### Crystals of space group P3m1 that contain carbon: calculated density, maximum zone-centre phonon frequency without LO shift and volume per atom

We report the density, maximum zone-centre phonon frequency without LO shift and volume per atom of 7 crystals of space group P3m1 that contain carbon, calculated at the SevenNet-0 level with SevenNet.

\begin{tabular}{lrrr}
\hline
crystal & density (g/cm³) & max. phonon at Γ, no LO shift (cm⁻¹) & volume per atom (Å³) \\
\hline
SrMg2CO & 3.44 & 530.5 & 15.8 \\
Si7Ge4SnC4 & 4.44 & 712.5 & 15.3 \\
ZrSiC2 & 4.47 & 807.8 & 13.3 \\
TaSi5Ge2C4 & 5.19 & 821.8 & 13.7 \\
Si7PbC8 & 4.57 & 843.7 & 11.4 \\
Si7GeC8 & 3.54 & 844.3 & 10.7 \\
Si7SnC8 & 3.81 & 859.9 & 11.2 \\
\hline
\end{tabular}

Among these crystals, Si7SnC8 has the highest maximum zone-centre phonon frequency without LO shift (859.9 cm⁻¹) and SrMg2CO the lowest (530.5 cm⁻¹). Crystals with a larger volume per atom tend to have a lower maximum zone-centre phonon frequency without LO shift. For TaSi5Ge2C4 and ZrSiC2 the pattern is reversed: TaSi5Ge2C4 leads in volume per atom (13.7 Å³ against 13.3 Å³), yet its maximum zone-centre phonon frequency without LO shift is higher (821.8 cm⁻¹ against 807.8 cm⁻¹). Down a single group of the periodic table, the maximum zone-centre phonon frequency without LO shift goes up and down: Si7GeC8 844.3 cm⁻¹, Si7SnC8 859.9 cm⁻¹, Si7PbC8 843.7 cm⁻¹.